Reading a table of crystals of space group P312: minimum direct gap, lattice parameter a and density

The minimum direct gap, lattice parameter a and density of 6 crystals of space group P312 appear in the table that follows. They come from calculations with PBEsol, carried out in GPAW.

```
crystal    minimum direct gap (eV)  a (Å)  density (g/cm³)
NaCaLaCl6                      4.6  6.942            2.732
NaCaLaBr6                      3.8  7.282            3.827
CaTiMoO6                       2.8  5.097            4.145
CaSnPbCl6                      2.8  7.072            3.667
PbSbAsO6                       2.4  5.129            6.737
SrBiAsO6                       1.9  5.256            6.052
```

Looking down the density column, the values run from 2.732 g/cm³ for NaCaLaCl6 up to 6.737 g/cm³ for PbSbAsO6. As a general tendency, where the minimum direct gap is larger, the density is lower. Compare NaCaLaBr6 with CaSnPbCl6: NaCaLaBr6 has the larger minimum direct gap, 3.8 eV as against 2.8 eV, and yet its density (3.827 g/cm³) is higher than that of CaSnPbCl6 (3.667 g/cm³). Taking the 3 crystals that contain oxygen on their own, we find a mean density of 5.645 g/cm³. For the remainder the mean is 3.409 g/cm³.